### Maximum atomic spin moment and density of states near the Fermi level in a set of point defects in crystals that contain oxygen

The values in the following table are maximum atomic spin moment and density of states near the Fermi level for 7 point defects in crystals that contain oxygen, all computed with PBE in Quantum ESPRESSO. The structures used here come from earlier relaxations with PBEsol.

```
crystal    crystal structure                                            defect  max. spin moment of an atom (μB)  DOS within 0.4 eV of the Fermi level (states/eV per atom)
BaCoO3              P6_3/mmc                      Ba vacancy, cell of 29 atoms                             0.946                                                      0.408
CoPtO2                  R-3m                                            25% Cu                             0.644                                                      0.399
NbV3O8                  Cmmm         V vacancy (site 2 of 2), cell of 23 atoms                             0.528                                                      0.324
MgCoO2                  R-3m                                            25% Bi                             2.339                                                      0.323
Hf2TiVO8                Cmm2  V-on-Hf antisite (site 2 of 2), cell of 24 atoms                             0.893                                                      0.321
Sr2TiRuO6             P4/mmm                                           16.7% N                             0.091                                                      0.271
Ba2MnFeO6             P4/mmm                                           16.7% F                             3.002                                                      0.244
```

The Ba vacancy in BaCoO3 has the highest density of states near the Fermi level here, at 0.408 states/eV per atom, and Ba2MnFeO6 with 16.7% F the lowest, at 0.244 states/eV per atom. Maximum atomic spin moment and density of states near the Fermi level do not appear to be connected in any clear way here.